I've put the ionisation energy and band gap of 12 films with (11-20) faces that contain phosphorus into the table below. The figures come from HSE06@PBE calculations run in GPAW 26.7.0. For the geometries, I used structures that had been relaxed with PBEsol beforehand.

```json
[
  {"crystal": "Al2AsP(11-20)", "crystal structure": "R3m", "film": "3.9 Å", "ionisation energy (eV)": 6.279, "band gap (eV)": 2.86},
  {"crystal": "AlGa2As2P(11-20)", "crystal structure": "P3m1", "film": "4.0 Å", "ionisation energy (eV)": 5.876, "band gap (eV)": 2.47},
  {"crystal": "K4ZnP2(11-20)", "crystal structure": "R-3m", "film": "8.4 Å", "ionisation energy (eV)": 3.237, "band gap (eV)": 0.93},
  {"crystal": "GaP(11-20)", "crystal structure": "wurtzite", "film": "15.3 Å", "ionisation energy (eV)": 5.705, "band gap (eV)": 2.08},
  {"crystal": "AlIn2P3(11-20)", "crystal structure": "P3m1", "film": "8.1 Å", "ionisation energy (eV)": 5.851, "band gap (eV)": 2.06},
  {"crystal": "Cd4AsPCl2(11-20)", "crystal structure": "–", "film": "9 Å, As at the surface", "ionisation energy (eV)": 5.637, "band gap (eV)": 1.59},
  {"crystal": "Al2InAsP2(11-20)", "crystal structure": "P3m1", "film": "6.0 Å", "ionisation energy (eV)": 5.811, "band gap (eV)": 1.11},
  {"crystal": "AlP(11-20)", "crystal structure": "wurtzite", "film": "5.8 Å", "ionisation energy (eV)": 6.254, "band gap (eV)": 2.03},
  {"crystal": "Ga3AsP2(11-20)", "crystal structure": "P3m1", "film": "3.9 Å", "ionisation energy (eV)": 5.866, "band gap (eV)": 2.45},
  {"crystal": "Zn2PI(11-20)", "crystal structure": "R3m", "film": "6.0 Å", "ionisation energy (eV)": 6.160, "band gap (eV)": 2.83},
  {"crystal": "Na4HgP2(11-20)", "crystal structure": "R-3m", "film": "5.0 Å", "ionisation energy (eV)": 3.338, "band gap (eV)": 1.34},
  {"crystal": "Al2SbP(11-20)", "crystal structure": "P3m1", "film": "8.2 Å", "ionisation energy (eV)": 5.411, "band gap (eV)": 1.83}
]
```

Al2AsP(11-20) has the largest band gap in the table, at 2.86 eV, and K4ZnP2(11-20) the smallest, at 0.93 eV. If you compare two crystals, the one with the higher ionisation energy usually has the larger band gap as well. Take Al2InAsP2(11-20) and Al2SbP(11-20), which do not fit: the ionisation energy of Al2InAsP2(11-20) is higher (5.811 eV, against 5.411 eV for Al2SbP(11-20)), whilst its band gap is smaller (1.11 eV, against 1.83 eV). There's a further case with AlP(11-20) and Ga3AsP2(11-20). Of the two, AlP(11-20) has the higher ionisation energy, 6.254 eV compared with 5.866 eV, but its band gap of 2.03 eV is smaller than the 2.45 eV of Ga3AsP2(11-20). With an ionisation energy of 5.705 eV, GaP(11-20) is very close to Al2InAsP2(11-20) at 5.811 eV. Their band gap is another matter, at 2.08 eV and 1.11 eV respectively.